In this table, 9 point defects in crystals that contain tantalum appear with their maximum shift of a host atom and maximum gap near the Fermi level. None of the numbers were measured. All were calculated with PBE in GPAW 26.7.0.

```json
[
  {"crystal": "TaNbV2O10", "crystal structure": "Pm", "defect": "V vacancy (4-fold site), cell of 27 atoms", "max. shift of a host atom (Å)": 1.03, "max. gap near the Fermi level (eV)": 1.364},
  {"crystal": "KTaO3", "crystal structure": "cubic perovskite", "defect": "K interstitial, cell of 41 atoms", "max. shift of a host atom (Å)": 0.49, "max. gap near the Fermi level (eV)": 1.963},
  {"crystal": "Ta2O5", "crystal structure": "Pbam", "defect": "O vacancy (site 3 of 3), cell of 27 atoms", "max. shift of a host atom (Å)": 0.47, "max. gap near the Fermi level (eV)": 2.108},
  {"crystal": "TaGaC2", "crystal structure": "R3m", "defect": "Ta vacancy, cell of 27 atoms", "max. shift of a host atom (Å)": 0.45, "max. gap near the Fermi level (eV)": 0.848},
  {"crystal": "YTaO4", "crystal structure": "P2/c", "defect": "Ta vacancy, cell of 23 atoms", "max. shift of a host atom (Å)": 0.34, "max. gap near the Fermi level (eV)": 2.978},
  {"crystal": "TaCu3Se4", "crystal structure": "P-43m", "defect": "Se vacancy, cell of 31 atoms", "max. shift of a host atom (Å)": 0.30, "max. gap near the Fermi level (eV)": 1.324},
  {"crystal": "Ta3NbO10", "crystal structure": "Amm2", "defect": "O vacancy (site 1 of 6), cell of 27 atoms", "max. shift of a host atom (Å)": 0.19, "max. gap near the Fermi level (eV)": 1.613},
  {"crystal": "ScTaO4", "crystal structure": "Cmmm", "defect": "Ta-on-Sc antisite, cell of 24 atoms", "max. shift of a host atom (Å)": 0.14, "max. gap near the Fermi level (eV)": 2.660},
  {"crystal": "TaNbO5", "crystal structure": "Pmm2", "defect": "Nb-on-Ta antisite (5-fold site), cell of 28 atoms", "max. shift of a host atom (Å)": 0.01, "max. gap near the Fermi level (eV)": 1.617}
]
```

Of all entries, the Ta vacancy in YTaO4 has the largest maximum gap near the Fermi level (2.978 eV) and the Ta vacancy in TaGaC2 the smallest (0.848 eV). Between maximum gap near the Fermi level and maximum shift of a host atom there is no evident trend across the listed crystals.